### Density, bulk modulus and elastic constant C44 results for crystals of space group P6_3mc

Calculations with MACE-MPA-0 in MACE were carried out for 15 crystals of space group P6_3mc. The table lists the resulting density, bulk modulus and elastic constant C44.

| crystal | density (g/cm³) | bulk modulus (GPa) | C44 (GPa) |
|---|---|---|---|
| TiAlMoC | 5.68 | 196.0 | 111.5 |
| CrAlMoC | 6.38 | 182.3 | 104.3 |
| NbCrAlC | 5.88 | 178.6 | 113.4 |
| AlInCO | 5.41 | 161.7 | 44.8 |
| ZrAlWC | 8.76 | 153.7 | 98.0 |
| MgZn2O3 | 4.56 | 127.6 | 38.8 |
| LuPdGe | 10.23 | 112.5 | 44.1 |
| Be2HgS3 | 4.86 | 68.1 | 29.9 |
| ZnHg3S4 | 6.57 | 51.5 | 14.9 |
| MgZnSe2 | 4.03 | 50.4 | 17.3 |
| LiZnGe | 4.80 | 47.2 | 13.7 |
| MgIn2SbP | 5.03 | 44.2 | 13.9 |
| CaIn2SbP | 4.81 | 41.3 | 21.6 |
| SrIn2SbP | 5.04 | 39.1 | 21.8 |
| BaIn2SbP | 5.24 | 37.5 | 22.7 |

The bulk modulus ranged from 37.5 GPa for BaIn2SbP to 196.0 GPa for TiAlMoC. Crystals with a higher elastic constant C44 generally had a higher bulk modulus as well. BaIn2SbP and ZnHg3S4 went against this trend. BaIn2SbP had the higher elastic constant C44 of the two (22.7 GPa against 14.9 GPa), yet its bulk modulus was lower: 37.5 GPa against 51.5 GPa. For MgIn2SbP 44.2 GPa, CaIn2SbP 41.3 GPa, SrIn2SbP 39.1 GPa, BaIn2SbP 37.5 GPa, with one element moving down its group, each step gave a lower bulk modulus. The mean bulk modulus was 174.5 GPa among the 5 crystals that contain carbon and 61.9 GPa among the rest.